The table below lists the mean nearest-neighbour distance and density of 9 crystals that contain silicon, as calculated with r2SCAN in VASP. It should be kept in mind that the mean atomic mass follows from the formula alone and is not a computed result.

```
crystal      structure  mean nearest-neighbour distance (Å)  mean atomic mass (u)  density (g/cm³)
LaNbSi2O8        I-4m2                               1.7404                 34.66            4.854
SiP2C             P2/m                               1.9066                 25.51            3.062
MgSiN2            R-3m                               1.9811                 20.10            3.987
Si4SnC              Cm                               2.1291                 40.51            3.427
Si8Ge5C            R3m                               2.2947                 42.85            3.624
Ti4IrW3Si8          Pm                               2.4787                 72.49            8.438
SrCaSi4           P2/c                               2.5862                 40.01            3.059
HfTi3Si4          Pmmm                               2.6418                 54.30            5.948
Ta12Si2GeSn       Fm-3                               2.6447                151.18           14.547
```

Among these crystals, Ta12Si2GeSn has the highest density and SrCaSi4 the lowest. A higher mean atomic mass is generally accompanied by a higher density in this table.

One exception is SrCaSi4. Its mean atomic mass of 40.01 u exceeds the 20.10 u of MgSiN2, while its density, at 3.059 g/cm³, is lower than that of MgSiN2, at 3.987 g/cm³. Although the atoms of SrCaSi4 are heavier than those of MgSiN2, SrCaSi4 has the lower density. This follows from the volume per atom, which is 21.72 Å³ for SrCaSi4 and only 8.37 Å³ for MgSiN2. The larger volume more than offsets the greater mass. A further exception should be recorded. Of Si4SnC and LaNbSi2O8, it is Si4SnC that has the higher mean atomic mass (40.51 u, compared with 34.66 u for LaNbSi2O8). Nevertheless, its density is lower, with 3.427 g/cm³ for Si4SnC and 4.854 g/cm³ for LaNbSi2O8. The lower density of Si4SnC compared with LaNbSi2O8, despite its heavier atoms, is explained entirely by the space the atoms occupy. For Si4SnC the volume per atom is 19.63 Å³, and for LaNbSi2O8 it is 11.86 Å³. For the 3 crystals that contain carbon, the mean density amounts to 3.371 g/cm³, compared with 6.806 g/cm³ for the remainder of the table.